**Table of mean nearest-neighbour distance, work function, surface energy and density of states near the Fermi level for films that contain zirconium**

For this table I ran the unnamed code with r2SCAN+rVV10 on 6 films that contain zirconium and took their mean nearest-neighbour distance, work function, surface energy and density of states near the Fermi level from the output.

| crystal | crystal structure | film | mean nearest-neighbour distance (Å) | work function (eV) | surface energy (J/m²) | DOS within 0.2 eV of the Fermi level (states/eV per atom) |
|---|---|---|---|---|---|---|
| ZrHfTiN3(010) | Imm2 | 6.7 Å | 2.15 | 2.4 | 1.81 | 0.325 |
| ZrTi5N6(100) | C2/m | 12.8 Å | 2.09 | 2.9 | 2.05 | 0.429 |
| ZrRuP(001) | Pnma | 7.3 Å | 2.48 | 3.5 | 2.73 | 0.797 |
| ZrAg(001) | P4/nmm | 6.5 Å | 2.87 | 4.0 | 2.80 | 1.970 |
| ZrNi2Si2(100) | I4/mmm | 7.5 Å | 2.34 | 4.7 | 2.68 | 0.799 |
| ZrFe6Ge4(0001) | R-3m | 13.1 Å | 2.54 | 5.2 | 1.78 | 0.447 |

I see a general trend: a larger work function usually comes with a larger mean nearest-neighbour distance. An exception I noticed is ZrTi5N6(100): its work function of 2.9 eV is above the 2.4 eV of ZrHfTiN3(010), but its mean nearest-neighbour distance, 2.09 Å, is smaller than the 2.15 Å I get for ZrHfTiN3(010). Of all the crystals here, ZrFe6Ge4(0001) has the largest work function, 5.2 eV, and ZrHfTiN3(010) the smallest work function, 2.4 eV.